For 9 crystals that contain gallium, the mean nearest-neighbour distance and maximum zone-centre phonon frequency without LO shift were calculated with SevenNet-0, using SevenNet 0.13.0. The values are collected below.

```
crystal              mean nearest-neighbour distance (Å)  max. phonon at Γ, no LO shift (cm⁻¹)
Al2Ga3Sb4As (Imm2)                                  2.64                                304.41
GaSb (wurtzite)                                     2.69                                182.96
ScGaO3 (R-3)                                        1.99                                634.79
Lu2Ga2SbAsP2 (Pmm2)                                 2.53                                313.33
KGaO2 (P6_3/mmc)                                    2.16                                550.57
Zr6Ga2Pt (P-62m)                                    2.83                                188.42
Zn3AlGaO6 (R3m)                                     1.96                                662.38
GaIn2Sb2As (P3m1)                                   2.70                                188.17
Sc2Al2GaAs5 (Imm2)                                  2.50                                298.86
```

Sorting by maximum zone-centre phonon frequency without LO shift roughly sorts by mean nearest-neighbour distance as well, but in the opposite direction. This does not hold for Zr6Ga2Pt against GaSb. With 188.42 cm⁻¹ its maximum zone-centre phonon frequency without LO shift is higher than the 182.96 cm⁻¹ of GaSb, but its mean nearest-neighbour distance is larger: 2.83 Å compared with 2.69 Å. The maximum zone-centre phonon frequency without LO shift is highest for Zn3AlGaO6 (662.38 cm⁻¹) and lowest for GaSb (182.96 cm⁻¹). The mean maximum zone-centre phonon frequency without LO shift is 615.91 cm⁻¹ for the 3 crystals that contain oxygen and 246.03 cm⁻¹ for those that do not.